# Summary of estimated Vickers hardness and volume per atom for crystals of space group Pm

The table below gives the calculated estimated Vickers hardness and volume per atom of 11 crystals of space group Pm, obtained with PET-OMAD-S in UPET. Unlike the other columns, the mean atomic mass comes straight from the formula rather than from the calculations.

```
crystal	estimated Vickers hardness (GPa)	mean atomic mass (u)	volume per atom (Å³)
Al2GaInN4	13.7	37	11.85
Al2Ga5In3Sb10	3.6	98	30.37
Al3InN4	14.1	31	11.62
Al5InAs3P3	5.4	47	22.42
GaIn3As2P2	4.4	78	25.34
Al3InAs4	4.9	62	24.11
AlGaSbAs	4.9	73	25.78
Al3Ga2B3N8	21.2	23	8.84
Al2In2SbAsP2	4.3	68	25.49
Al3InP4	5.7	40	21.60
Al3InSb3As	4.0	79	28.75
```

Al3Ga2B3N8 has the highest estimated Vickers hardness in the table (21.2 GPa), and Al2Ga5In3Sb10 the lowest estimated Vickers hardness (3.6 GPa). In most cases a crystal with a higher estimated Vickers hardness has a lower mean atomic mass. One exception is GaIn3As2P2, whose estimated Vickers hardness of 4.4 GPa is higher than the 4.3 GPa of Al2In2SbAsP2, whilst its mean atomic mass, 78 u, is higher than 68 u. In Al3InN4 14.1 GPa, Al3InP4 5.7 GPa, Al3InAs4 4.9 GPa, where one element moves down its group, the estimated Vickers hardness goes down at every step. The mean estimated Vickers hardness is 16.3 GPa for the 3 crystals that contain nitrogen and 4.7 GPa for the others.